# Overview of maximum zone-centre phonon frequency without LO shift, minimum optical phonon frequency and density in crystals of space group C2/m that contain carbon

For 14 crystals of space group C2/m that contain carbon, the table gives the maximum zone-centre phonon frequency without LO shift, minimum optical phonon frequency and density calculated with MACE-MPA-0 in MACE.

| crystal | max. phonon at Γ, no LO shift (cm⁻¹) | min. optical phonon at Γ (cm⁻¹) | density (g/cm³) |
|---|---|---|---|
| TaWSiC | 470.9 | 50 | 13.0 |
| Zr6CN5 | 524.9 | 118 | 7.1 |
| Zr3CN2 | 538.0 | 120 | 7.0 |
| Hf6CN5 | 539.1 | 89 | 13.6 |
| TaWC | 574.4 | 93 | 15.9 |
| Nb4V2C3 | 608.6 | 132 | 7.1 |
| Ti6CN5 | 640.2 | 179 | 5.3 |
| ZrAl5C6 | 648.5 | 105 | 3.9 |
| Ta2Nb2CN3 | 654.7 | 128 | 11.4 |
| TaMoC2 | 662.8 | −53 | 11.4 |
| Zr2Ta5C7 | 686.5 | 99 | 11.9 |
| Hf2Ti3NbC6 | 690.3 | 126 | 8.2 |
| Mo6C5 | 707.9 | 105 | 8.4 |
| Ti6C5 | 709.2 | 235 | 4.7 |

With 15.9 g/cm³, TaWC has the highest density listed, while ZrAl5C6 has the lowest at 3.9 g/cm³. The table shows a tendency for a higher density to go along with a lower minimum optical phonon frequency. Against the tendency, Nb4V2C3 has a higher density than ZrAl5C6 (7.1 g/cm³ against 3.9 g/cm³) and still a minimum optical phonon frequency that is higher, 132 cm⁻¹ against 105 cm⁻¹. A mean density of 12.7 g/cm³ is found for the 5 crystals that contain tantalum, against 7.3 g/cm³ for the others.

In the phonon table, negative frequencies stand for imaginary ones, which indicates that the structure is not stable in this form.